Calculated Poisson's ratio, minimum optical phonon frequency, maximum zone-centre phonon frequency without LO shift and elastic constant C11 of crystals that contain silicon

The following values of Poisson's ratio, minimum optical phonon frequency, maximum zone-centre phonon frequency without LO shift and elastic constant C11 were calculated for 8 crystals that contain silicon with SevenNet-0+D3(BJ), using SevenNet.

| crystal | structure | Poisson's ratio | min. optical phonon at Γ (cm⁻¹) | max. phonon at Γ, no LO shift (cm⁻¹) | C11 (GPa) |
|---|---|---|---|---|---|
| Y4HfSi3O14 | R-3m | 0.30 | -46.6 | 793.4 | 353.02 |
| TiSiO4 | F-43m | 0.41 | -49.6 | 1069.8 | 139.62 |
| Mg2TiSiO6 | R3 | 0.28 | 207.9 | 733.1 | 333.16 |
| YNbSi2O8 | I-4 | 0.31 | 152.7 | 846.5 | 328.98 |
| Mg2SiSnO6 | R3 | 0.28 | 190.0 | 692.4 | 333.50 |
| Cd4SiSnO8 | F-43m | 0.38 | 58.9 | 748.6 | 188.26 |
| Mg2HfSiO6 | R3 | 0.27 | 168.6 | 703.9 | 334.94 |
| TiSiO4 | R-3m | 0.39 | -180.6 | 1115.1 | 149.37 |

The maximum zone-centre phonon frequency without LO shift is mostly higher where the Poisson's ratio is higher, though not in every case. TiSiO4 (F-43m) and TiSiO4 (R-3m) run against this tendency: TiSiO4 (F-43m) has the higher Poisson's ratio (0.41 against 0.39), yet its maximum zone-centre phonon frequency without LO shift is lower (1069.8 cm⁻¹ against 1115.1 cm⁻¹). Phonon frequencies listed with a negative sign are imaginary. A structure that has such a mode is not stable in the form considered here.